I calculated the change in volume per atom, substitution energy and maximum gap near the Fermi level of 9 point defects in crystals that contain selenium with r2SCAN. The program used was VASP. The results are collected in the table.

| crystal | crystal structure | defect | change in volume (%) | substitution energy (eV) | max. gap near the Fermi level (eV) |
|---|---|---|---|---|---|
| MgHgTeSe | R3m | Cu-doped, cell of 28 atoms | −2.663 | 0.84 | 0.279 |
| GaCuSe2 | I-42d | Al-doped, cell of 32 atoms | −0.117 | −0.72 | 0.652 |
| Cd4TeSeS2 | Pmm2 | Cl-doped, cell of 32 atoms | 1.158 | 0.49 | 0.722 |
| CdSe | wurtzite | Hg-doped, cell of 36 atoms | 0.149 | 1.06 | 0.972 |
| ZnCd3Se4 | P-43m | Li-doped, cell of 32 atoms | 0.092 | 0.20 | 1.351 |
| K3BaSe2Cl | P4/mmm | S-doped, cell of 28 atoms | −0.039 | 2.38 | 1.631 |
| Zn4TeSe3 | P-43m | P-doped, cell of 32 atoms | −2.450 | 1.27 | 1.707 |
| BiSeI | Pnma | Br-doped, cell of 24 atoms | −0.981 | −0.35 | 1.853 |
| SrSe | rock salt | Cl-doped, cell of 32 atoms | −0.934 | 0.80 | 2.693 |

Knowing the change in volume per atom of a crystal in this table does not help much to guess its maximum gap near the Fermi level. The largest maximum gap near the Fermi level in the table belongs to Cl-doped SrSe (2.693 eV). The smallest maximum gap near the Fermi level belongs to Cu-doped MgHgTeSe (0.279 eV). All defects here carry no charge. The energies refer to atoms exchanged with the pure elements.